For 13 crystals that contain oxygen, the band gaps were computed with r2SCAN. The program used was Quantum ESPRESSO 7.5. The table summarises the results. The geometry of each crystal was fixed in advance by a relaxation with PBE. The column of mean atomic masses requires no calculation of this kind, since it is determined by the formula alone.

```
crystal    structure  band gap (eV)  mean atomic mass (u)
LiO         P6_3/mmc           2.52                    11
Na2TaNbO6     P4/mmm           2.07                    42
WMoO6           P4mm           0.35                    47
BaSrTi2O6       Amm2           2.35                    42
Ba2ZrTiO6       P4mm           2.88                    51
CuO         P4_2/mmc           0.00                    40
TiO2          rutile           2.31                    27
LaNbO4        I4_1/a           4.65                    49
LaAlO3        I4/mcm           3.96                    43
Y2Hf2O7        Fd-3m           3.59                    59
TiO2          P3_221           3.93                    27
CaCO3           Ama2           5.22                    20
Zn4SO3         P-43m           0.87                    43
```

For the crystals listed, mean atomic mass and band gap appear to be unrelated.